### Calculated volume per atom and formation energy of crystals of three elements

The values in this table come from PBE calculations in VASP 6.6.1 and cover the volume per atom and formation energy of 9 crystals of three elements. The mean atomic mass column derives from the formula of each crystal, not from the calculations.

```
crystal     structure  mean atomic mass (u)  volume per atom (Å³)  formation energy (eV/atom)
Cr6BC3           Amm2                 35.88                  9.07                      -0.162
Al5Cu3Pt2      P4/mmm                 71.57                 14.03                      -0.487
V9AlAu2          Pmmm                 73.28                 14.24                      -0.102
Zr3TaC4         P-6m2                 62.83                 14.79                      -0.618
Er6Mn22Al       Fm-3m                 77.21                 14.80                      -0.014
VZn12Fe          Cmmm                 63.67                 15.58                       0.065
ZrSiO4             P2                 30.55                 18.79                      -3.017
Ca7Ni4Ge13       P4/m                 60.81                 19.52                      -0.512
Cd3Te2Se        P-3m1                111.90                 27.10                      -0.331
```

The formation energy does not follow the volume per atom in any clear way here.

PBE typically overestimates volumes slightly, and the densities are correspondingly slightly low.